# Results for crystals of space group P4/mmm: maximum zone-centre phonon frequency without LO shift and c-axis product of resistivity and mean free path

We calculate the maximum zone-centre phonon frequency without LO shift and c-axis product of resistivity and mean free path of 9 crystals of space group P4/mmm with PBEsol, using VASP, and collect the values in the table below.

| crystal | max. phonon at Γ, no LO shift (cm⁻¹) | c-axis product of resistivity and mean free path (×10⁻¹⁶ Ω m²) |
|---|---|---|
| Nb3AlCu2 | 317 | 37.496 |
| BaPd2As2 | 221 | 34.995 |
| NbCo2Ni | 270 | 16.857 |
| HfTiCO | 580 | 9.844 |
| NiAg | 242 | 8.733 |
| FeNiPt2 | 234 | 8.666 |
| Ir2SiGe | 397 | 6.997 |
| NiIr3 | 253 | 5.717 |
| TiTaW2 | 268 | 4.543 |

- In this table, the c-axis product of resistivity and mean free path does not follow the maximum zone-centre phonon frequency without LO shift in any clear way.
- The maximum zone-centre phonon frequency without LO shift ranges from 221 cm⁻¹ for BaPd2As2 to 580 cm⁻¹ for HfTiCO.
- Averaged over the 4 crystals that contain nickel, the maximum zone-centre phonon frequency without LO shift is 250 cm⁻¹, compared with 357 cm⁻¹ for the rest.